# Density and volume per atom of crystals of the CsCl type that contain niobium

This table gives calculated density and volume per atom for 13 crystals of the CsCl type that contain niobium. The calculations used PBE and were run in VASP. The mean atomic mass comes straight from the formula, not from the calculations.

| crystal | density (g/cm³) | mean atomic mass (u) | volume per atom (Å³) |
|---|---|---|---|
| NbFe | 8.6 | 74.38 | 14.414 |
| NbCo | 8.6 | 75.92 | 14.614 |
| LiNb | 5.4 | 49.92 | 15.402 |
| NbV | 7.5 | 71.92 | 15.838 |
| NbRu | 10.1 | 96.99 | 15.945 |
| NbW | 13.5 | 138.37 | 16.983 |
| TiNb | 6.7 | 70.39 | 17.372 |
| NbAg | 9.2 | 100.39 | 18.088 |
| NbAu | 13.3 | 144.94 | 18.157 |
| TaNb | 12.5 | 136.93 | 18.202 |
| MgNb | 5.2 | 58.61 | 18.856 |
| HfNb | 11.3 | 135.70 | 19.908 |
| YNb | 6.4 | 90.91 | 23.463 |

By density, NbW comes out on top with 13.5 g/cm³ and MgNb at the bottom with 5.2 g/cm³. As a rule, a higher mean atomic mass comes with a higher density here, with some exceptions.

YNb and NbFe go against this. YNb has the higher mean atomic mass (90.91 u against 74.38 u), yet its density is lower (6.4 g/cm³ against 8.6 g/cm³). More room per atom makes YNb the less dense crystal, even though its atoms are heavier than those of NbFe. Each takes up 23.463 Å³, compared with 14.414 Å³ in NbFe. Volumes from PBE tend to be a little too large, which makes the densities a little too low.